## Calculated density and Debye temperature for crystals that contain calcium

This table contains calculated values of density and Debye temperature for 13 crystals that contain calcium. The calculations used MACE-MPA-0 and were carried out in MACE. The column for mean atomic mass is derived from the composition alone.

| crystal | structure | density (g/cm³) | elastic Debye temperature (K) | mean atomic mass (u) |
|---|---|---|---|---|
| CaGe2 | CdI2 type | 4.401 | 290.3 | 62 |
| Ba3CaN2O | P4/mmm | 4.734 | 247.4 | 71 |
| Ca3GaO | Pm-3m | 3.076 | 372.5 | 41 |
| CaZrSeO2 | P4/mmm | 4.212 | 420.6 | 48 |
| SrCa2BiP | P4/mmm | 4.194 | 143.6 | 82 |
| CaHfMoO6 | P312 | 5.477 | 391.0 | 46 |
| Ca3Ti2SnO9 | Amm2 | 3.450 | 413.6 | 32 |
| Ca12SiSn3O4 | Im-3m | 3.389 | 416.1 | 46 |
| Ca4Zr3HfS12 | Pm | 3.756 | 306.1 | 50 |
| RbCaYTe3 | Cmcm | 4.175 | 130.0 | 100 |
| CaGe2 | R-3m | 4.266 | 316.0 | 62 |
| Ba2CaTi3O9 | Cmm2 | 5.082 | 424.1 | 40 |
| SrCaNb2O6 | P4/mmm | 5.088 | 515.4 | 41 |

Of all entries, SrCaNb2O6 has the highest Debye temperature, 515.4 K, and RbCaYTe3 the lowest, 130.0 K. Mean atomic mass and Debye temperature tend to move in opposite directions in this table. CaZrSeO2 and Ca3GaO deviate from this tendency. CaZrSeO2 has the higher mean atomic mass of the two (48 u against 41 u), yet its Debye temperature is higher than that of Ca3GaO (420.6 K against 372.5 K). The 8 crystals that contain oxygen have a mean Debye temperature of 400.1 K. The others have a mean of 237.2 K.